### Table of density and lattice parameter b for crystals of space group Pmmm that contain selenium

The following table contains calculated density and lattice parameter b for 12 crystals of space group Pmmm that contain selenium. The calculations were done with r2SCAN in the unnamed plane-wave code. Unlike the other columns, the mean atomic mass was not calculated but obtained from the formula.

<table>
<tr><th>crystal</th><th>density (g/cm³)</th><th>mean atomic mass (u)</th><th>b (Å)</th></tr>
<tr><td>Pb6Te3SeS2</td><td>7.82</td><td>147.4</td><td>6.347</td></tr>
<tr><td>Sn2Pb2Te3Se</td><td>7.15</td><td>139.2</td><td>6.391</td></tr>
<tr><td>Pb4Se3S</td><td>7.92</td><td>137.2</td><td>6.133</td></tr>
<tr><td>Cd2Hg2Te3Se</td><td>8.35</td><td>136.0</td><td>5.977</td></tr>
<tr><td>Ge2Pb2Te3Se</td><td>7.11</td><td>127.7</td><td>6.252</td></tr>
<tr><td>Zn2Pb2Te3Se</td><td>7.39</td><td>125.9</td><td>6.185</td></tr>
<tr><td>Mg2Pb2Te3Se</td><td>6.47</td><td>115.6</td><td>6.257</td></tr>
<tr><td>Cd2Ge2Te3Se</td><td>6.57</td><td>104.0</td><td>5.973</td></tr>
<tr><td>Sn4Se3S</td><td>5.81</td><td>93.0</td><td>5.976</td></tr>
<tr><td>Mg2Cd2Te3Se</td><td>5.86</td><td>91.9</td><td>5.955</td></tr>
<tr><td>AlInSe2</td><td>5.19</td><td>74.9</td><td>5.685</td></tr>
<tr><td>Ge4Se3S</td><td>5.39</td><td>69.9</td><td>5.571</td></tr>
</table>

The mean atomic mass and the lattice parameter b mostly rise together in this table: a higher mean atomic mass usually goes with a larger lattice parameter b. This does not hold for Pb4Se3S and Mg2Pb2Te3Se. Although the mean atomic mass of Pb4Se3S is higher (137.2 u compared with 115.6 u), its lattice parameter b of 6.133 Å is smaller than the 6.257 Å of Mg2Pb2Te3Se. The lattice parameter b rises steadily as one element is replaced by the next heavier member of its group (Ge4Se3S 5.571 Å, Sn4Se3S 5.976 Å, Pb4Se3S 6.133 Å). Of the crystals in the table, 6 contain lead. Their mean lattice parameter b is 6.261 Å, while that of the others is 5.856 Å.